I calculated the mean nearest-neighbour distance and density of 10 crystals that contain carbon with SevenNet-0+D3(BJ) in SevenNet, and the table below lists the results. Mean atomic masses follow from the formulas alone.

| crystal | structure | mean nearest-neighbour distance (Å) | density (g/cm³) | mean atomic mass (u) |
|---|---|---|---|---|
| ZrC | P6_3mc | 2.1835 | 5.283 | 51.62 |
| SiGe2Pb3C6 | P31m | 2.0311 | 8.125 | 72.25 |
| Si6GeC7 | R3m | 1.8889 | 3.667 | 23.23 |
| Ge2CO2 | I-4m2 | 1.8453 | 5.267 | 37.85 |
| Sb2CO5 | Imm2 | 1.7290 | 5.371 | 41.94 |
| KCdHCO3 | P-6m2 | 1.6689 | 3.622 | 30.36 |
| Si3CO8 | C2 | 1.5274 | 2.670 | 18.69 |
| SiCO4 | F222 | 1.4544 | 2.706 | 17.35 |
| FeC5O5 | C2/c | 1.2129 | 2.004 | 17.81 |
| H4C5 | P2_1/c | 1.1262 | 1.317 | 7.12 |

I get the lowest density for H4C5 (1.317 g/cm³) and the highest density for SiGe2Pb3C6 (8.125 g/cm³). The density and the mean atomic mass tend to rise together in this table, although a few rows break the pattern. One exception is Si6GeC7: its density is higher than that of KCdHCO3 (3.667 g/cm³ against 3.622 g/cm³), yet its mean atomic mass is lower (23.23 u against 30.36 u). The 3 crystals that contain germanium have a mean density of 5.686 g/cm³, the others one of 3.282 g/cm³.